### Calculated distance to the site's neighbours and change in volume per atom for point defects in crystals that contain iron

Below you will find 11 point defects in crystals that contain iron, each with its distance to the site's neighbours and change in volume per atom as calculated in MACE 0.3.16 with MACE-MPA-0.

```
crystal    crystal structure                      defect  mean distance to neighbours (Å)  change in volume (%)
FeSi                   P2_13                      25% Co                             2.52                 -0.76
Fe5Co                   Cmmm                      25% Ni                             2.48                  0.04
Fe2As                 P4/nmm  Mn-doped, cell of 24 atoms                             2.55                  0.04
FeCoB2                P2_1/m                    12.5% Mn                             2.14                  0.21
Fe5Ni4Pt                Pmmm                      25% Co                             2.57                  0.44
NbFeSb          half-Heusler  Pb-doped, cell of 24 atoms                             2.59                  0.72
FeCo2Ni                 Cmmm                      25% Al                             2.55                  1.17
InFeO3                   R3c                    12.5% Cd                             2.29                  1.92
Fe2BiSbO6                 R3  Pb-doped, cell of 40 atoms                             2.22                  4.16
BiFeO3                   R3c  La-doped, cell of 30 atoms                             2.38                  6.35
Ba2NbFeO6             P4/mmm                    8.33% Cl                             2.74                 13.15
```

I could not find any clear connection between the distance to the site's neighbours and the change in volume per atom in these crystals. The 4 crystals that contain oxygen have a mean change in volume per atom of 6.39 %, the others one of 0.27 %. Of the crystals in the table, Ba2NbFeO6 with 8.33% Cl has the largest change in volume per atom (13.15 %) and FeSi with 25% Co the smallest change in volume per atom (-0.76 %).